For 16 crystals of space group P3m1, volume per atom and density were computed using PBE+D3(BJ) in GPAW, and the results are collected below.

```
crystal,volume per atom (Å³),density (g/cm³)
NbMnW2S8,17.26,6.190
W3SnSe5S3,19.99,8.037
PtSnSe2S2,21.69,6.836
TiW2MoS8,17.53,6.062
ZrHfSnS6,21.91,4.890
Bi7AsSe4,29.03,8.837
VW2MoS8,17.14,6.226
NbMo3Se7S,19.65,6.799
Al8Te2Se5S,25.59,3.643
TiMoTeS3,19.18,5.305
Mo2TeSe2S,20.03,7.042
NbW3SeS7,17.96,7.303
Ti2TeS3,19.93,4.436
ZnSnN2,13.63,6.459
Sn3Se5S,24.94,5.792
AlGa2InS4,22.66,3.750
```

Between Al8Te2Se5S (3.643 g/cm³) and Bi7AsSe4 (8.837 g/cm³) lies the whole spread of density in this table. Plotted against each other, density and volume per atom show no clear pattern for these crystals. Rule used throughout: density equals mean atomic mass over volume per atom. Mass in u over volume in Å³, times 1.6605, gives g/cm³.